# Films with (110) faces that contain fluorine: electron affinity, surface energy and ionisation energy

All 12 films with (110) faces that contain fluorine in the table were run with PBE in VASP 6.6.1, and the columns give electron affinity, surface energy and ionisation energy.

```
crystal         crystal structure   film  electron affinity (eV)  surface energy (J/m²)  ionisation energy (eV)
Na2BrF(110)                P4/mmm  5.6 Å                   2.184                  0.002                   6.872
CsKF2(110)                 P4/mmm  5.8 Å                   0.854                  0.089                   5.163
CsRbGeF6(110)               F-43m  9.5 Å                   2.320                  0.134                   8.150
LaTaN2F2(110)              Cmc2_1  3.7 Å                   2.898                  0.139                   5.508
K2SiF6(110)                 Fm-3m  5.8 Å                   1.550                  0.168                   8.226
Na4H3F(110)                P4/mmm  4.8 Å                   0.989                  0.210                   4.266
BaSrCl2F2(110)               Imma  6.5 Å                   1.499                  0.402                   6.513
Na2FeCoF6(110)               C2/m  8.9 Å                   4.378                  0.477                   4.422
CaHF(110)            half-Heusler  7.7 Å                   0.993                  0.530                   4.957
PtF4(110)                    Fdd2  6.8 Å                   8.271                  0.553                   8.353
LaOF(110)            half-Heusler  6.1 Å                   1.128                  0.725                   4.462
LiF(110)                rock salt  4.3 Å                   1.215                  0.810                   6.854
```

For Na2BrF(110) the surface energy is 0.002 J/m², the lowest in the set, whereas LiF(110) reaches 0.810 J/m², the highest. In this table, ionisation energy and surface energy don't appear to be related in any clear way. With ionisation energy values of 6.872 eV and 6.854 eV, Na2BrF(110) and LiF(110) are nearly matched, whereas their surface energy comes out at 0.002 J/m² and 0.810 J/m².